## Calculated Poisson's ratio and mean nearest-neighbour distance of crystals that contain gold

The following table gives calculated values for 10 crystals that contain gold. The Poisson's ratio and mean nearest-neighbour distance were computed with PET-MAD-S 1.6, and all runs were performed with UPET 0.3.1.

| crystal | Poisson's ratio | mean nearest-neighbour distance (Å) |
|---|---|---|
| Au2O (Pn-3m) | 0.498 | 2.048 |
| MgAuF3 (cubic perovskite) | 0.331 | 2.132 |
| In2Au2SeS3 (C2) | 0.272 | 2.408 |
| In5AgAu4 (Pm) | 0.404 | 2.779 |
| InAuPdPt (Pmm2) | 0.352 | 2.826 |
| Sc4Cu3Au (Im-3m) | 0.295 | 2.847 |
| AuPdSn6Bi2 (P2) | 0.369 | 2.848 |
| CdAu (CsCl type) | 0.436 | 2.903 |
| AuPb4 (Ccce) | 0.417 | 2.990 |
| RbK2Au3Sb2 (R3m) | 0.345 | 3.047 |

The highest Poisson's ratio in the table belongs to Au2O (0.498), the lowest to In2Au2SeS3 (0.272). The values of Poisson's ratio and mean nearest-neighbour distance do not appear to be related in any systematic way here.